Density and minimum direct gap of crystals of space group P4/mmm that contain nitrogen

Below, the density and minimum direct gap of 10 crystals of space group P4/mmm that contain nitrogen are shown. These values were obtained from PBEsol calculations in the unnamed code.

| crystal | density (g/cm³) | minimum direct gap (eV) |
|---|---|---|
| Ca3BN3 | 2.88 | 0.517 |
| Y2Al5GaN8 | 4.96 | 1.838 |
| YAlN2 | 5.00 | 0.483 |
| Sc2GaN3 | 5.23 | 0.153 |
| Y2Sc5InN8 | 5.36 | 0.162 |
| Sc3InN4 | 5.51 | 0.244 |
| Ba3ZnN2O | 5.78 | 0.326 |
| GaAlN2 | 5.84 | 2.221 |
| Sc2InN3 | 5.86 | 0.281 |
| InAlN2 | 6.58 | 2.415 |

For these crystals, the minimum direct gap cannot be told from the density. No clear relation is found. Of these crystals, 4 contain indium. Their mean density is 5.83 g/cm³. For the others, it is 4.95 g/cm³. Compare GaAlN2 and Sc2InN3. Their density is close (5.84 g/cm³, 5.86 g/cm³). Their minimum direct gap clearly differs (2.221 eV, 0.281 eV).